For 19 crystals of three elements, the elastic constant C12, maximum zone-centre phonon frequency without LO shift and minimum optical phonon frequency were calculated with MEAM. The calculations were performed with LAMMPS, and the results are collected in the table. Mean atomic masses were obtained from the chemical formulas rather than from the calculations.

```
crystal,structure,C12 (GPa),mean atomic mass (u),"max. phonon at Γ, no LO shift (cm⁻¹)",min. optical phonon at Γ (cm⁻¹)
FeCo2Ni2,I4/mmm,82,58.22,418.1,117
TiAl2Ni3,P-3m1,125,46.32,371.2,157
FeCo8Ni3,P-31m,160,58.62,308.5,107
Fe4Co3Ni,Im-3m,198,57.36,306.1,62
FeCoNi6,Fm-3m,153,58.37,305.4,141
Mn6FeNi7,P4/mmm,242,56.88,304.2,56
FeCoNi2,R3m,146,58.04,303.9,94
FeCoNi6,R-3m,148,58.37,302.1,98
Fe2Co3Ni3,P-4m2,164,58.07,300.6,148
Mn3Fe2Ni5,P4/mmm,222,57.00,300.2,82
Fe2Co7Ni,P3m1,150,58.29,297.2,46
Fe4CoNi3,P4mm,84,57.30,288.3,65
Fe3Co3Ni4,P4mm,91,57.91,286.3,54
Fe3Co2Ni,P4/mmm,188,57.35,282.5,149
FeCo3Ni,R3m,143,58.27,281.2,84
FeCoNi,I4mm,85,57.82,278.9,130
FeCoNi,P3m1,145,57.82,278.8,119
MnFeNi2,I-4m2,152,57.04,267.5,183
MnFe2Ni3,P4/mmm,84,57.12,266.6,82
```

Within this set, the maximum zone-centre phonon frequencies without LO shift and elastic constants C12 show no evident correlation. The maximum zone-centre phonon frequency without LO shift of FeCo8Ni3 is 308.5 cm⁻¹, close to the 304.2 cm⁻¹ of Mn6FeNi7, whereas the elastic constant C12 is 160 GPa for FeCo8Ni3 and 242 GPa for Mn6FeNi7.